Point defects in crystals that contain vanadium and their calculated maximum atomic spin moment and density of states near the Fermi level

For 6 point defects in crystals that contain vanadium, the maximum atomic spin moment and density of states near the Fermi level given here were obtained from r2SCAN calculations carried out with VASP.

\begin{tabular}{lrrrr}
\hline
crystal & crystal structure & defect & max. spin moment of an atom (μB) & DOS within 0.4 eV of the Fermi level (states/eV per atom) \\
\hline
V2O3 & R-3c & 25\% Mn & 4.28 & 0.511 \\
V2Al3As3 & R32 & 16.7\% Mg & 1.94 & 0.422 \\
NbV3O8 & Cmmm & O vacancy (site 2 of 3), cell of 23 atoms & 1.72 & 0.298 \\
ScVSi2S2 & P4mm & In-doped, cell of 24 atoms & 1.64 & 0.315 \\
VO2 & P4\_2/mnm & W-doped, cell of 24 atoms & 1.45 & 0.348 \\
VPbO3 & P4mm & 4.17\% N & 1.00 & 0.101 \\
\hline
\end{tabular}

In general, a larger maximum atomic spin moment goes along with a higher density of states near the Fermi level in this set. The O vacancy in NbV3O8 and W-doped VO2 go against this: the O vacancy in NbV3O8 has the larger maximum atomic spin moment of the two (1.72 μB against 1.45 μB), yet its density of states near the Fermi level is lower (0.298 states/eV per atom against 0.348 states/eV per atom). At one end of the range stands V2O3 with 25% Mn, whose density of states near the Fermi level of 0.511 states/eV per atom is the highest in the table, and at the other end VPbO3 with 4.17% N, with 0.101 states/eV per atom.